**Crystals of space group P3m1 that contain nitrogen, calculated elastic constant C13 and lattice parameter a**

Values of elastic constant C13 and lattice parameter a for 8 crystals of space group P3m1 that contain nitrogen follow. They were calculated with PBEsol in GPAW 26.7.0.

| crystal | C13 (GPa) | a (Å) |
|---|---|---|
| TaWN | 289 | 3.04 |
| ZnSiN2 | 93 | 3.05 |
| MgSnN2 | 72 | 3.42 |
| AlIn3N4 | 98 | 3.42 |
| YAlN2 | 115 | 3.45 |
| ScIn2N3 | 88 | 3.50 |
| Al3P2N | 60 | 3.61 |
| Al3AsPN | 58 | 3.66 |

The lattice parameter a is largest for Al3AsPN (3.66 Å) and smallest for TaWN (3.04 Å). In most cases a crystal with a higher elastic constant C13 has a smaller lattice parameter a. YAlN2 is an exception: its elastic constant C13 is higher than that of ZnSiN2 (115 GPa against 93 GPa), yet its lattice parameter a is larger (3.45 Å against 3.05 Å).